## Computed values for crystals of space group P3m1 that contain carbon: elastic constant C44, transverse speed of sound and shear modulus

The elastic constant C44, transverse speed of sound and shear modulus of 9 crystals of space group P3m1 that contain carbon are shown below. They were computed with VASP at the r2SCAN level. The mean atomic mass comes from the formula alone, not from the calculations.

```
crystal    mean atomic mass (u)  C44 (GPa)  transverse speed of sound (km/s)  shear modulus (GPa)
Si5C                      25.41       71.0                             5.393                 73.3
GeC                       42.32      139.7                             5.240                161.7
InSiCN                    42.23       77.8                             4.347                105.0
Si2C                      22.73       72.9                             5.614                 93.2
AlSiCN                    20.27      127.9                             6.989                158.5
SiC                       20.05      134.8                             7.677                184.4
Si3C                      24.07       78.2                             5.250                 74.9
TiNb2SiC4                 38.73       58.4                             3.499                 60.9
HfWC                     124.78      125.0                             2.950                129.0
```

The table shows a tendency. The higher the elastic constant C44, the higher the shear modulus, in most cases. The tendency does not hold for GeC and SiC. The elastic constant C44 of GeC is higher: 139.7 GPa against 134.8 GPa. But its shear modulus is lower: 161.7 GPa against 184.4 GPa. The lowest elastic constant C44 is found for TiNb2SiC4, with 58.4 GPa. The highest is found for GeC, with 139.7 GPa.